## Volume per atom and effective hole mass of crystals that contain nitrogen

The table lists volume per atom and effective hole mass for 8 crystals that contain nitrogen, all computed with LDA in GPAW.

\begin{tabular}{lrrr}
\hline
crystal & structure & volume per atom (Å³) & hole mass (mₑ) \\
\hline
Ca3AsN & Pm-3m & 20.19 & 0.18 \\
Al5BPN5 & P3m1 & 10.58 & 0.40 \\
YScAlN3 & Imm2 & 11.12 & 0.42 \\
GaBN2 & P3m1 & 8.60 & 0.72 \\
Al3InN4 & Pm & 11.35 & 0.73 \\
Si3Ge3N8 & Imm2 & 8.98 & 0.76 \\
RbKH4N2 & Pm & 12.62 & 1.42 \\
TiSiN2O & Cc & 13.86 & 2.15 \\
\hline
\end{tabular}

In this set, the volume per atom shows no clear trend with the effective hole mass. The largest volume per atom belongs to Ca3AsN (20.19 Å³) and the smallest to GaBN2 (8.60 Å³). Expect slightly too small volumes from LDA, and correspondingly slightly high densities.